A table of density, volume per atom and band gap for crystals that contain oxygen

For 6 crystals that contain oxygen the table gives density, volume per atom and band gap, each value calculated at the PBE+D3(BJ) level with CP2K.

```
crystal,structure,density (g/cm³),volume per atom (Å³),band gap (eV)
Na3PN2O6,Imm2,2.175,14.249,2.4
Mg2Sn3O5,I-4m2,4.779,16.842,0.0
CeO2,rutile,6.000,15.878,1.9
Mg4SO3,Pm-3m,3.118,11.801,3.7
ZnCO3,R-3c,4.325,9.629,3.6
Ba2SO,P4/mmm,4.745,28.231,1.6
```

If you sort by volume per atom, the band gaps tend to drop as you go, so a larger volume per atom mostly goes with a smaller band gap. Compare Mg4SO3 with ZnCO3. The volume per atom is larger for Mg4SO3 (11.801 Å³ against 9.629 Å³), but the band gap of Mg4SO3 is larger (3.7 eV against 3.6 eV). Of all the crystals here, the volume per atom is largest for Ba2SO (28.231 Å³) and smallest for ZnCO3 (9.629 Å³).